The maximum atomic spin moment, maximum gap near the Fermi level and outward shift of the neighbours of 7 oxygen vacancies are listed in the table below. All values were calculated with rev-vdW-DF2 in VASP.

\begin{tabular}{lrrrrr}
\hline
crystal & crystal structure & defect & max. spin moment of an atom (μB) & max. gap near the Fermi level (eV) & mean outward shift of neighbours (Å) \\
\hline
MnH2O2 & C2/m & O vacancy, cell of 29 atoms & 4.5 & 1.2 & -1.09 \\
AgNO2 & Imm2 & O vacancy, cell of 31 atoms & 0.7 & 0.5 & -0.39 \\
CrClO & Pmmn & O vacancy, cell of 23 atoms & 2.9 & 0.5 & -0.01 \\
NiH2O2 & P-3m1 & O vacancy, cell of 44 atoms & 1.6 & 0.5 & -1.05 \\
NiPO3 & C2/m & O vacancy (site 2 of 2), cell of 29 atoms & 1.5 & 0.4 & 0.14 \\
CrBrO & Pmmn & O vacancy, cell of 23 atoms & 2.9 & 0.4 & -0.01 \\
NiSnCl2O2 & Pmm2 & O vacancy (site 2 of 2), cell of 23 atoms & 1.5 & 0.3 & -0.01 \\
\hline
\end{tabular}

Across the table, a larger maximum gap near the Fermi level mostly coincides with a smaller outward shift of the neighbours. The tendency does not hold for the O vacancy in NiPO3 and the O vacancy in NiSnCl2O2. With a maximum gap near the Fermi level of 0.4 eV, the O vacancy in NiPO3 exceeds the O vacancy in NiSnCl2O2 (0.3 eV), but its outward shift of the neighbours, 0.14 Å, is larger than that of the O vacancy in NiSnCl2O2, -0.01 Å. The largest outward shift of the neighbours in the table is found for the O vacancy in NiPO3 (0.14 Å), and the smallest outward shift of the neighbours for the O vacancy in MnH2O2 (-1.09 Å).